Table of maximum gap near the Fermi level and maximum shift of a host atom for silicon interstitials

This page collects 9 silicon interstitials together with their maximum gap near the Fermi level and maximum shift of a host atom, which we calculated with GFN1-xTB using tblite.

| crystal | crystal structure | defect | max. gap near the Fermi level (eV) | max. shift of a host atom (Å) |
|---|---|---|---|---|
| Si5Ge6Sn | Pmm2 | Si interstitial, cell of 25 atoms | 0.213 | 0.152 |
| SiGe | wurtzite | Si interstitial, cell of 49 atoms | 0.288 | 2.567 |
| Si5Ge3 | Amm2 | Si interstitial, +4.5% biaxial strain in the (001) plane, cell of 33 atoms | 0.346 | 0.158 |
| SiC | Cmc2_1 | Si interstitial, +2% biaxial strain in the (11-20) plane, cell of 33 atoms | 0.461 | 0.477 |
| Si | I4_1/amd | Si interstitial, +1% biaxial strain in the (001) plane, cell of 33 atoms | 0.488 | 0.144 |
| Si2Ge | I-4m2 | Si interstitial, cell of 31 atoms | 0.520 | 0.142 |
| Si4SnC5 | Cm | Si interstitial, cell of 31 atoms | 0.768 | 1.045 |
| HfSi4GeN8 | I-4 | Si interstitial, cell of 29 atoms | 1.149 | 0.980 |
| Si2GeN4 | Cc | Si interstitial, cell of 29 atoms | 2.202 | 0.771 |

No clear trend links the maximum gap near the Fermi level to the maximum shift of a host atom in the data shown here.